## On the maximum shift of a host atom and outward shift of the neighbours of point defects in crystals that contain phosphorus

For 11 point defects in crystals that contain phosphorus, the maximum shift of a host atom and outward shift of the neighbours were calculated with MACE-MPA-0, using MACE. The results are collected in the following table.

| crystal | crystal structure | defect | max. shift of a host atom (Å) | mean outward shift of neighbours (Å) |
|---|---|---|---|---|
| Ga3AsP2 | Imm2 | Ga-on-As antisite, cell of 30 atoms | 0.08 | -0.029 |
| Ga4As3P | Amm2 | P-on-Ga antisite (next to 2 As and 2 P), cell of 32 atoms | 0.08 | -0.041 |
| LaNi2P2 | I4/mmm | Ni vacancy, cell of 24 atoms | 0.09 | 0.054 |
| BeGeAsP | R3m | Be vacancy, cell of 27 atoms | 0.20 | -0.157 |
| AlGa5PN5 | R3 | N vacancy (site 3 of 3), cell of 23 atoms | 0.23 | -0.022 |
| In3AsPN | Imm2 | N vacancy, cell of 29 atoms | 0.24 | -0.068 |
| Al3As2P | Cc | As vacancy (site 1 of 2), cell of 35 atoms | 0.42 | -0.334 |
| Ga5As2P3 | R3m | As vacancy (site 2 of 2), cell of 29 atoms | 0.50 | -0.447 |
| LiLaSnP2 | Pmmm | P vacancy, cell of 29 atoms | 0.54 | -0.485 |
| In2SbP | R3m | Sb vacancy (site 1 of 2), cell of 31 atoms | 0.69 | -0.605 |
| Ga2SbP | R3m | Ga vacancy (next to 3 P and 1 Sb), cell of 31 atoms | 2.20 | -0.506 |

Crystals with a larger maximum shift of a host atom tended to have a smaller outward shift of the neighbours. One exception was the N vacancy in AlGa5PN5: its maximum shift of a host atom was larger than that of the P-on-Ga antisite in Ga4As3P (0.23 Å against 0.08 Å), yet its outward shift of the neighbours, -0.022 Å, was larger than the -0.041 Å of the P-on-Ga antisite in Ga4As3P.